For 6 point defects in crystals that contain tungsten, defect formation energy and gap between filled and empty levels were calculated with PBEsol, using CP2K. The results are tabulated below.

| crystal | crystal structure | defect | defect formation energy (eV) | gap between filled and empty levels (eV) |
|---|---|---|---|---|
| W3SeS5 | – | W vacancy (next to 5 S and 1 Se), sheet, cell of 26 atoms | 6.7 | 0.04 |
| SrW2O6 | C2/m | O vacancy (site 1 of 2), cell of 26 atoms | 5.7 | 0.41 |
| ZnWO4 | P2/c | O vacancy (3-fold site), cell of 23 atoms | 4.9 | 1.48 |
| ZrWN2 | P-6 | W vacancy (site 3 of 3), cell of 35 atoms | 3.8 | 0.00 |
| HfWO5 | Pmc2_1 | Li interstitial, cell of 29 atoms | -0.6 | 0.00 |
| Li2WSnO6 | R3 | Li interstitial, cell of 41 atoms | -1.0 | 0.00 |

The highest defect formation energy in the table belongs to the W vacancy in W3SeS5 (6.7 eV), the lowest to the Li interstitial in Li2WSnO6 (-1.0 eV). As a rule, the defect formation energy is higher in crystals whose gap between filled and empty levels is larger. The O vacancy in ZnWO4 and the W vacancy in W3SeS5 go against this tendency. The O vacancy in ZnWO4 has the larger gap between filled and empty levels (1.48 eV against 0.04 eV), yet its defect formation energy is lower: 4.9 eV against 6.7 eV. The defects are treated as neutral, with energies for atom exchange against the pure elements.